The gap between filled and empty levels and maximum atomic spin moment of 12 point defects in crystals that contain oxygen, calculated at the HSE06 level with the unnamed code, are listed in the table.

```
crystal    crystal structure                                     defect  gap between filled and empty levels (eV)  max. spin moment of an atom (μB)
BiFeO3                   R3c                 Rh-doped, cell of 40 atoms                                     3.080                              4.07
Mg2V2O7                 C2/m  O vacancy (2-fold site), cell of 32 atoms                                     2.927                              0.74
Al2O3                   R-3c                 Ru-doped, cell of 70 atoms                                     2.623                              0.71
Nb2O5                   C2/c                 Pt-doped, cell of 28 atoms                                     2.243                              0.70
MgMoO4                  C2/m                  V-doped, cell of 24 atoms                                     1.808                              0.48
TiO2                I4_1/amd                 Au-doped, cell of 30 atoms                                     1.738                              0.43
SiO2                   I-42d                 Zn-doped, cell of 24 atoms                                     1.320                              0.39
BaLa2PdO5             P4/mbm                  P-doped, cell of 36 atoms                                     1.044                              0.32
LaCO                    C2/m                  P-doped, cell of 24 atoms                                     0.997                              0.22
Cd5S4O                 I-4m2                  P-doped, cell of 30 atoms                                     0.854                              0.44
HfNb3O6                  R-3                  Y-doped, cell of 40 atoms                                     0.700                              0.17
La2O3                  P-3m1                 Cd-doped, cell of 45 atoms                                     0.000                              0.23
```

As a general tendency, crystals whose maximum atomic spin moment is larger also have a larger gap between filled and empty levels. One counterexample is found in P-doped Cd5S4O, whose maximum atomic spin moment is larger than that of Zn-doped SiO2 (0.44 μB against 0.39 μB) while its gap between filled and empty levels is smaller (0.854 eV against 1.320 eV). The gaps between filled and empty levels range from 0.000 eV for Cd-doped La2O3 to 3.080 eV for Rh-doped BiFeO3.